Calculated distance to the site's neighbours and change in volume per atom for point defects in crystals that contain germanium

Listed are 19 point defects in crystals that contain germanium with their distance to the site's neighbours and change in volume per atom, as calculated with LDA in GPAW.

```
crystal,crystal structure,defect,mean distance to neighbours (Å),change in volume (%)
Ge3Sn,Pmn2_1,8.33% B,2.1223,-6.417
Si5Ge3,P-43m,"N-doped, cell of 32 atoms",2.0545,-3.350
CdGeBi2,P-4m2,25% Sn,2.9571,-2.958
Ge5Te3S2,Cm,6.67% Al,2.8456,-0.479
Ge,Ia-3,"Ga-doped, cell of 32 atoms",2.4562,-0.316
SiGe3,C2/m,"P-doped, +1% biaxial strain in the (11-20) plane, cell of 32 atoms",2.4262,-0.081
Si2Ge,P3m1,"Ga-doped, cell of 36 atoms",2.3892,-0.011
Si3Ge3Sn2,P3m1,"Ga-doped, cell of 32 atoms",2.4376,0.052
SiGe2,Pmn2_1,"Ga-doped, cell of 24 atoms",2.3996,0.144
MoSiGe,Pmn2_1,25% W,2.6128,0.148
GeO2,P3_221,16.7% Al,1.7509,0.683
Si2GeC,Cm,16.7% B,1.9761,0.741
SiGe2Sn,P-4m2,25% Sb,2.6464,1.020
Ge7Sn,Pmm2,"Bi-doped, cell of 32 atoms",2.6942,1.239
W2Si3Ge,Aem2,16.7% Al,2.6428,1.270
Si5Ge4Sn3,P3m1,"Sb-doped, cell of 36 atoms",2.6210,1.272
RuGe,P2_13,"Sb-doped, cell of 32 atoms",2.8218,1.485
Si3Ge3N8,Pm,"Al-doped, cell of 28 atoms",1.8193,1.663
Ge3N4,I-43d,16.7% In,2.0218,6.636
```

The distance to the site's neighbours is largest for CdGeBi2 with 25% Sn, at 2.9571 Å, and smallest for GeO2 with 16.7% Al, at 1.7509 Å. The change in volume per atom and the distance to the site's neighbours show no clear relation in this table.